Calculated gap between filled and empty levels and change in volume per atom for point defects in crystals that contain sulfur

For 6 point defects in crystals that contain sulfur, the table gives the gap between filled and empty levels and change in volume per atom as calculated in the unnamed plane-wave code at the r2SCAN level.

| crystal | crystal structure | defect | gap between filled and empty levels (eV) | change in volume (%) |
|---|---|---|---|---|
| Mg2Pb4Se3S3 | Cm | Sb-doped, cell of 24 atoms | 0.000 | 1.625 |
| Mg2Zn3S5 | R3m | Li-doped, cell of 40 atoms | 0.000 | -0.721 |
| BeAg2SiS4 | I-4 | Ga-doped, cell of 40 atoms | 0.000 | 0.652 |
| Cu2ZnSnS4 | I-42m | Ge-doped, cell of 32 atoms | 0.102 | 2.308 |
| ZnCu2SiS4 | Pmn2_1 | Se-doped, cell of 32 atoms | 1.707 | 1.060 |
| AlAgS2 | P3m1 | 25% Se | 1.727 | 4.053 |

Crystals with a larger change in volume per atom mostly have a larger gap between filled and empty levels as well. The tendency does not hold for Sb-doped Mg2Pb4Se3S3 and Se-doped ZnCu2SiS4. Although Sb-doped Mg2Pb4Se3S3 has a larger change in volume per atom (1.625 % against 1.060 %), its gap between filled and empty levels of 0.000 eV is smaller than the 1.707 eV of Se-doped ZnCu2SiS4.